Record of effective electron mass, effective hole mass and minimum direct gap for crystals of space group P2/m

Runs in VASP 6.6.1 with PBEsol gave the effective electron mass, effective hole mass and minimum direct gap of the 11 crystals of space group P2/m listed in the table.

```
crystal     electron mass (mₑ)  hole mass (mₑ)  minimum direct gap (eV)
CaBrCl                   0.642             2.1                      4.7
Hf3SiO8                  0.610             2.0                      2.9
HfGe2SnO8                0.261             1.5                      1.4
SiGeSn2O8                0.228             1.4                      1.4
MgInS2I                  0.178             0.5                      1.3
MgInSe2I                 0.137             0.4                      0.8
KSc2AgS4                 0.684             0.4                      1.2
ScAlN2                   0.300             0.4                      0.6
NaLaMg4P4                0.422             0.4                      0.9
SrCaMg4Sb4               0.285             0.2                      0.8
BaCaMg4Bi4               0.045             0.1                      0.4
```

The largest effective hole mass in the table was found for CaBrCl, at 2.1 mₑ. The smallest effective hole mass was that of BaCaMg4Bi4, at 0.1 mₑ. The table showed a tendency for the effective hole mass to be larger in crystals whose minimum direct gap was larger. Against this tendency, the effective hole mass of SrCaMg4Sb4 (0.2 mₑ) was smaller than that of ScAlN2 (0.4 mₑ), even though SrCaMg4Sb4 had the larger minimum direct gap (0.8 eV against 0.6 eV). For the 3 crystals that contain oxygen, the mean effective hole mass came to 1.6 mₑ. For the remaining crystals it came to 0.6 mₑ.